# Computed elastic constant C33, elastic constant C13 and mean nearest-neighbour distance of crystals that contain phosphorus

For 6 crystals that contain phosphorus, the table reports elastic constant C33, elastic constant C13 and mean nearest-neighbour distance. All entries come from AM05 calculations run in SIESTA.

| crystal | structure | C33 (GPa) | C13 (GPa) | mean nearest-neighbour distance (Å) |
|---|---|---|---|---|
| Rb2Au6P2IBr | P3m1 | 7.13 | 8.36 | 2.61 |
| RbAu3PBr | P3m1 | 13.31 | 10.53 | 2.59 |
| Al2SbP | P-4m2 | 98.19 | 47.95 | 2.49 |
| Al4AsP3 | P-4m2 | 119.82 | 59.20 | 2.39 |
| InP | wurtzite | 126.22 | 33.92 | 2.56 |
| NbP | I4_1md | 280.82 | 137.20 | 2.52 |

Among all entries, Rb2Au6P2IBr shows the largest mean nearest-neighbour distance (2.61 Å) and Al4AsP3 the smallest (2.39 Å). Sorting by elastic constant C13 shows a tendency: the higher the elastic constant C13, the smaller the mean nearest-neighbour distance, with some departures. NbP and Al2SbP run against this tendency: NbP has the higher elastic constant C13 of the two (137.20 GPa against 47.95 GPa), yet its mean nearest-neighbour distance is larger (2.52 Å against 2.49 Å).